Calculations with r2SCAN in VASP supply the change in volume per atom, maximum gap near the Fermi level and distance to the site's neighbours of the 12 point defects in crystals that contain tin gathered in the following table.

```
crystal     crystal structure                      defect  change in volume (%)  max. gap near the Fermi level (eV)  mean distance to neighbours (Å)
SnPb4Te5                 R-3m                    8.33% In                  -0.9                               0.447                             3.19
SnPb2Se3                P-3m1  Te-doped, cell of 24 atoms                   1.5                               0.235                             3.18
ZrSn3S8                  R-3m  Se-doped, cell of 24 atoms                   0.9                               0.956                             2.68
HfSnS4                   Imma  In-doped, cell of 24 atoms                   0.5                               0.845                             2.63
CdCu2SnTe4              I-42m                     6.25% S                  -2.0                               0.369                             2.44
Si5GeSn2                P-42m  Ga-doped, cell of 32 atoms                   0.0                               0.484                             2.43
SnO2                 P4_2/mnm  Si-doped, cell of 24 atoms                   6.2                               1.288                             2.22
MgZnSn4O10               Amm2                       10% N                   1.2                               1.080                             2.22
HfSnO4                 Pmn2_1                     12.5% N                   1.6                               1.221                             2.15
Si3Ge5Sn2                  C2                       20% C                 -12.0                               0.505                             2.09
GeSnO4                   Cmmm                      25% Ta                   3.5                               1.918                             2.03
SnSe2O6                  Pa-3  Al-doped, cell of 36 atoms                  -3.4                               3.797                             1.89
```

With 3.797 eV, Al-doped SnSe2O6 has the largest maximum gap near the Fermi level in the table, and Te-doped SnPb2Se3 has the smallest, at 0.235 eV. In general, a larger distance to the site's neighbours goes with a smaller maximum gap near the Fermi level, though not in every case. One exception is Se-doped ZrSn3S8: its distance to the site's neighbours is larger than that of Ga-doped Si5GeSn2 (2.68 Å against 2.43 Å), yet its maximum gap near the Fermi level, 0.956 eV, is larger than that of Ga-doped Si5GeSn2, 0.484 eV. For the 5 crystals that contain oxygen, the maximum gap near the Fermi level averages 1.861 eV, whereas the other crystals average 0.549 eV.